Calculated band gaps of crystals of space group Pmn2_1

This table gathers calculated values of band gaps for 13 crystals of space group Pmn2_1. The calculations used HSE06@PBE and were run in GPAW 26.7.0. Structural relaxation was done separately, with PBE+D3(BJ). We list the mean atomic mass for reference. It follows from the formula.

```
crystal,mean atomic mass (u),band gap (eV)
AlAuSe2,95.5,0.97
Mo2TeS3,69.3,1.01
WMoTeS3,83.9,1.08
Mo2TeSe3,92.7,1.11
In4Se3S,91.0,1.11
W2TeS3,98.6,1.12
WMoSe3S,91.5,1.22
W2TeSe3,122.0,1.22
As2SeSI2,85.8,1.80
In2NCl,69.8,1.83
BiSbSe2I2,123.7,1.99
SnO,67.4,2.04
NbAsO4,38.6,4.09
```

No clear trend links the band gap to the mean atomic mass within this table. For the 5 crystals that contain tellurium, the band gap averages 1.11 eV. The other crystals average 1.88 eV.